I ran SevenNet-0+D3(BJ) calculations in SevenNet 0.13.0 for 13 crystals that contain aluminium, and the table gives the resulting maximum zone-centre phonon frequency without LO shift and elastic constant C11.

| crystal | structure | max. phonon at Γ, no LO shift (cm⁻¹) | C11 (GPa) |
|---|---|---|---|
| YScAlN3 | P3m1 | 696.3 | 320 |
| Al3Ga5Se6S2 | P3m1 | 479.1 | 72 |
| AlIn6Sb7 | R3 | 281.5 | 60 |
| LaYAlGaO6 | R3 | 712.6 | 304 |
| Al3SbAs2 | P3m1 | 341.8 | 96 |
| ScAlO3 | R3c | 715.9 | 365 |
| YAlO3 | cubic perovskite | 807.6 | 369 |
| Ba2TaAlO6 | P4/mmm | 689.5 | 298 |
| Al2GaInO6 | P-6m2 | 834.4 | 248 |
| AlHgAsSe | R3m | 319.4 | 80 |
| Al4TeSeS2 | P3m1 | 456.6 | 51 |
| Sc4AlN5 | R-3m | 750.0 | 386 |
| AlInCu2O4 | P-3m1 | 758.3 | 173 |

There is a general tendency for the maximum zone-centre phonon frequency without LO shift to be higher in crystals whose elastic constant C11 is higher, with some departures. Compare YScAlN3 with AlInCu2O4. The elastic constant C11 is 320 GPa for YScAlN3 and 173 GPa for AlInCu2O4, so it is higher for YScAlN3, yet the maximum zone-centre phonon frequency without LO shift of YScAlN3, 696.3 cm⁻¹, is lower than the 758.3 cm⁻¹ of AlInCu2O4. The maximum zone-centre phonon frequency without LO shift ranges from 281.5 cm⁻¹ for AlIn6Sb7 to 834.4 cm⁻¹ for Al2GaInO6.